Calculations with LAK in VASP gave band gaps for 6 crystals of space group I4/mmm. The table collects the results. The crystal structures were relaxed beforehand, with PBEsol. Unlike the other columns, the mean atomic mass needs no calculation. The formula gives it.

```json
[
  {"crystal": "BaHg2As2", "band gap (eV)": 0.00, "mean atomic mass (u)": 138},
  {"crystal": "Sr2TiI2N2", "band gap (eV)": 0.55, "mean atomic mass (u)": 72},
  {"crystal": "Al2Ga", "band gap (eV)": 0.00, "mean atomic mass (u)": 41},
  {"crystal": "YSc4N5", "band gap (eV)": 0.49, "mean atomic mass (u)": 34},
  {"crystal": "K2NiO2", "band gap (eV)": 1.94, "mean atomic mass (u)": 34},
  {"crystal": "SiO2", "band gap (eV)": 5.62, "mean atomic mass (u)": 20}
]
```

A rough rule holds in this set. A higher mean atomic mass tends to come with a smaller band gap. Treat it as a tendency only. The trend does not hold for every pair. Compare Sr2TiI2N2 with Al2Ga. The mean atomic mass of Sr2TiI2N2 is 72 u, that of Al2Ga is 41 u. But the band gap of Sr2TiI2N2 is larger, at 0.55 eV against 0.00 eV.